**Minimum direct gap and electron affinity of sheets that contain sulfur**

LDA calculations with GPAW 26.7.0 were performed for 9 sheets that contain sulfur, and the resulting minimum direct gap and electron affinity are given in the table. All calculations were carried out on structures previously relaxed with r2SCAN+D3(BJ).

| crystal | form | minimum direct gap (eV) | electron affinity (eV) |
|---|---|---|---|
| ZrHfSe3S | 3 layers | 0.4 | 5.5 |
| ZrHfSe2S2 | 2 layers | 0.5 | 5.5 |
| ZrHfS4 | 2 layers | 0.9 | 5.6 |
| HfSn2S6 | 2 layers | 1.2 | 5.9 |
| WS3 | single layer | 1.2 | 4.8 |
| BiSbS2I2 | 2 layers | 1.5 | 4.2 |
| Hf3SeS5 | single layer | 1.6 | 5.4 |
| WSeS | 4 layers | 1.7 | 3.8 |
| WMo3S8 | single layer | 1.7 | 4.5 |

When the crystals are divided according to whether they contain zirconium, mean minimum direct gaps of 0.6 eV (for the 3 that do) and 1.5 eV (for the others) are obtained. Crystals with a larger electron affinity tend to show a smaller minimum direct gap. This tendency is not followed by HfSn2S6 and ZrHfSe3S. Although the electron affinity of HfSn2S6 is larger (5.9 eV against 5.5 eV), its minimum direct gap of 1.2 eV is larger than the 0.4 eV of ZrHfSe3S.